## Crystals that contain aluminium: calculated Poisson's ratio and refractive index

We calculated the Poisson's ratio and refractive index of 10 crystals that contain aluminium with PBE as implemented in VASP, and the table that follows reports the values obtained.

```
crystal     structure  Poisson's ratio  long-wavelength refractive index
BaScAlB2O7         R3             0.37                             1.626
Mg4Al6SO12      I-43m             0.32                             1.664
Cs2Al2S3O        R-3m             0.31                             1.925
CsAlS2          Fd-3m             0.35                             1.961
AlGa3O6            R3             0.29                             2.031
ScAl2InO6          R3             0.27                             2.049
BaHfAl2O6      P4/mmm             0.24                             2.269
LiAl5S8         F-43m             0.29                             2.434
YAl2N3          P-3m1             0.26                             2.761
ScAlGaN3         Imm2             0.26                             2.833
```

A general tendency emerges from the data, in that a lower Poisson's ratio is usually found in crystals with a higher refractive index. An exception to the trend appears when LiAl5S8 is compared with ScAl2InO6. The refractive index of LiAl5S8, 2.434, is higher than that of ScAl2InO6, 2.049, and still its Poisson's ratio is higher, 0.29 against 0.27. Of all the crystals listed, BaScAlB2O7 shows the highest Poisson's ratio (0.37) and BaHfAl2O6 the lowest (0.24). If only the 4 crystals that contain sulfur are considered, the average Poisson's ratio is 0.32, whereas the other crystals give an average of 0.28.